Here we collect the minimum optical phonon frequency, volume per atom and maximum zone-centre phonon frequency without LO shift of 13 crystals that contain tellurium. The values come from calculations with PBEsol, run in VASP.

| crystal | min. optical phonon at Γ (cm⁻¹) | volume per atom (Å³) | max. phonon at Γ, no LO shift (cm⁻¹) |
|---|---|---|---|
| SiTeO4 (Cmmm) | 92 | 10.953 | 752.99 |
| RhTe2 (Pnnm) | 79 | 23.437 | 201.42 |
| K2TeO3 (P-3) | 69 | 19.877 | 745.38 |
| Ca3Te2Se (P-6m2) | 60 | 29.547 | 254.62 |
| TaTe4 (P4/mcc) | 53 | 28.750 | 182.21 |
| ZnAlSbTe (R3m) | 44 | 28.663 | 319.88 |
| ZnCdTeSe (Pmm2) | 41 | 28.008 | 184.41 |
| LiAlCd2Te4 (I-42m) | 41 | 31.840 | 313.78 |
| AgInTe2 (I-42d) | 31 | 33.007 | 164.93 |
| PbTe (P6_3/mmc) | 24 | 41.493 | 106.30 |
| Cd3HgTeSe3 (P3m1) | 21 | 29.843 | 186.35 |
| Hg2TeS (P6_3mc) | 15 | 29.951 | 252.70 |
| BaTeSe (Fmmm) | −40 | 34.400 | 232.31 |

The volume per atom and the minimum optical phonon frequency tend to move in opposite directions. A larger volume per atom usually goes with a lower minimum optical phonon frequency. An exception is Ca3Te2Se. Its volume per atom of 29.547 Å³ is larger than the 28.008 Å³ of ZnCdTeSe. Its minimum optical phonon frequency of 60 cm⁻¹ is higher than the 41 cm⁻¹ of ZnCdTeSe. The smallest volume per atom belongs to SiTeO4 (10.953 Å³). The largest belongs to PbTe (41.493 Å³). In the table, a negative frequency stands for an imaginary one. An imaginary frequency means the structure is not stable in this form.